## Results for films with (100) faces: mean nearest-neighbour distance and surface energy

This table summarises the mean nearest-neighbour distance and surface energy of 18 films with (100) faces. Each value comes from a PET-OMAD-S calculation run in UPET 0.3.1.

```
crystal	crystal structure	film	mean nearest-neighbour distance (Å)	surface energy (J/m²)
Cu2AgCl3(100)	I-4m2	5.7 Å	2.29	0.04
InTlS2(100)	I4/mcm	11.6 Å	2.68	0.18
K5Ca2Bi3(100)	I4/mmm	11.3 Å	3.38	0.31
Ga2InAs2P(100)	I-4m2	4.0 Å	2.39	0.55
Ga2In3As2P3(100)	Imm2	4.1 Å	2.43	0.56
SrCu2Sb2(100)	P4/nmm	9.1 Å	2.70	0.63
AlGa2As2P(100)	I-4m2	7.9 Å	2.39	0.75
AlGa2SbP2(100)	I-4m2	6.1 Å	2.40	0.76
HfNbO4(100)	I-4m2	7.9 Å	1.96	0.93
Al3AsP2(100)	Pmn2_1	9.9 Å	2.36	0.93
SrCaTi2O6(100)	I-42m	10.8 Å	1.97	0.98
YCuAsP(100)	P4/nmm	7.6 Å	2.47	1.28
AgIrSi2(100)	Pmn2_1	5.4 Å	2.37	1.54
W3Si5Ge(100)	Fmm2	9.1 Å	2.54	2.13
Hf4ZnSi(100)	I422	6.6 Å	2.66	2.28
WSiGe(100)	I4mm	6.5 Å	2.58	2.47
HfVSi(100)	P4/nmm	7.2 Å	2.55	2.62
HfTa4C5(100)	C2/m	9.1 Å	2.11	3.89
```

There is no obvious connection between the mean nearest-neighbour distance and the surface energy of these crystals.